## Computed minimum optical phonon frequency and Young's modulus of crystals of space group Pm that contain germanium

For 16 crystals of space group Pm that contain germanium we calculated the minimum optical phonon frequency and Young's modulus with MACE-MPA-0 in MACE, and the table collects the results.

```
crystal      min. optical phonon at Γ (cm⁻¹)  Young's modulus (GPa)
Pt4SiGe3                                27.2                  131.1
GeSn6C                                  33.4                   36.7
NiPd3Pt2Ge3                             55.0                  105.6
Pt3RuSi2Ge2                             58.8                  175.7
PdPt5Si5Ge                              61.6                  168.2
GeSn2N4                                 64.3                   98.7
Si5Ge5C2                                66.0                  100.4
Hf5GeN8                                 74.4                  111.8
WGeO5                                   77.9                  170.1
TiNi3Si3Ge                              78.0                  131.1
Pd3RuSi2Ge2                             86.7                  152.7
Ni3IrSi3Ge                             101.2                  190.6
Ni3RuSi2Ge2                            110.4                  179.8
Ni8Si7Ge                               116.4                  188.7
ZrTiSiGe                               118.5                  213.3
W2Mo2Si7Ge                             123.0                  444.4
```

The minimum optical phonon frequency is highest for W2Mo2Si7Ge (123.0 cm⁻¹) and lowest for Pt4SiGe3 (27.2 cm⁻¹). As a rough pattern, crystals with a higher Young's modulus also tend to have a higher minimum optical phonon frequency, though not every pair follows it. One pair that breaks the pattern is Pt4SiGe3 and GeSn2N4. The Young's modulus of Pt4SiGe3 is 131.1 GPa and that of GeSn2N4 is 98.7 GPa, yet the minimum optical phonon frequency of Pt4SiGe3, 27.2 cm⁻¹, is lower than the 64.3 cm⁻¹ of GeSn2N4. Here is a nice series: Ni3RuSi2Ge2 110.4 cm⁻¹, Pd3RuSi2Ge2 86.7 cm⁻¹, Pt3RuSi2Ge2 58.8 cm⁻¹. One element moves down its group, and the minimum optical phonon frequency shrinks with each step.

One caution: from calculations like these we cannot tell whether all of these crystals can be made, and some of them exist only on paper.